The table lists the distance to the site's neighbours and substitution energy of 11 point defects in crystals that contain germanium, calculated with r2SCAN+rVV10 in the unnamed code.

```
crystal     crystal structure                      defect  mean distance to neighbours (Å)  substitution energy (eV)
ZnGeN2                   P3m1  Fe-doped, cell of 36 atoms                           1.9863                       0.4
Ge                   P4_32_12  Co-doped, cell of 48 atoms                           2.3250                       2.3
GeSn6C5                  P3m1  As-doped, cell of 36 atoms                           2.5912                       0.1
Ge3Sb2Se6                 R3m  Si-doped, cell of 33 atoms                           2.7788                       0.1
GeSe2                   I-42d  Sn-doped, cell of 48 atoms                           2.8009                       1.1
GeSe                     Pnma  Te-doped, cell of 32 atoms                           2.8412                       1.4
GeBi2Te4                 R-3m  Ti-doped, cell of 28 atoms                           2.8905                      −1.0
Ge2Sb2Te5               P-3m1  Hf-doped, cell of 36 atoms                           2.9037                      −1.6
Ge2BiSbTe5                R3m  Hf-doped, cell of 36 atoms                           2.9153                      −1.2
GeAs2Te4                 R-3m  Cl-doped, cell of 28 atoms                           3.0133                      −0.4
GeSb4Te6S               P-3m1  Pb-doped, cell of 36 atoms                           3.1830                      −0.4
```

The distance to the site's neighbours ranges from 1.9863 Å for Fe-doped ZnGeN2 to 3.1830 Å for Pb-doped GeSb4Te6S. Sorting by substitution energy shows a tendency: a higher substitution energy is usually paired with a smaller distance to the site's neighbours.

One exception is Te-doped GeSe against As-doped GeSn6C5: Te-doped GeSe has the higher substitution energy (1.4 eV against 0.1 eV), yet its distance to the site's neighbours is larger (2.8412 Å against 2.5912 Å). For the 5 crystals that contain tellurium, the mean distance to the site's neighbours is 2.9812 Å, compared with 2.5539 Å for the others. All defects are neutral, and defect energies refer to atoms exchanged with the pure elements.